## Computed values of volume per atom and density for crystals of space group Cmc2_1

The table below lists the volume per atom and density of 15 crystals of space group Cmc2_1, as I calculated them with rigid-ion Morse in LAMMPS. No calculation was needed for the mean atomic mass, since the formula fixes it.

```
crystal    volume per atom (Å³)  mean atomic mass (u)  density (g/cm³)
ZrSiO4                   24.371                  30.6             2.08
Li2SiO3                  10.019                  15.0             2.48
Li2GeO3                  10.994                  22.4             3.39
Sc2TiO5                  12.690                  27.2             3.56
TiAl2O5                  10.133                  22.7             3.72
Mg2ZnO3                  11.922                  27.0             3.76
Mg3Ti2O7                 10.271                  23.4             3.78
Sc2ZrO5                  13.684                  32.6             3.96
MgZrTiO5                 12.722                  30.4             3.97
Sc2ZrSiO7                12.053                  29.2             4.02
Li2SnO3                  11.883                  30.1             4.21
Mg3Zr2O7                 11.599                  30.6             4.38
MgTiSnO5                 12.287                  33.9             4.58
MgZn2O3                  11.772                  33.8             4.77
BaCaSnO4                 15.094                  51.4             5.66
```

The volume per atom ranges from 10.019 Å³ for Li2SiO3 to 24.371 Å³ for ZrSiO4. I find that a higher mean atomic mass usually goes with a larger volume per atom here. I note MgZn2O3 and Sc2TiO5 as one departure from the rule. The mean atomic mass of MgZn2O3 (33.8 u) is higher than that of Sc2TiO5 (27.2 u), and still its volume per atom, 11.772 Å³, is smaller than 12.690 Å³. I split the table into the 3 crystals that contain silicon and the others. The mean volume per atom is 15.481 Å³ for the first group and 12.088 Å³ for the second. For Li2SiO3 10.019 Å³, Li2GeO3 10.994 Å³, Li2SnO3 11.883 Å³, I find the volume per atom rising with each step down the group.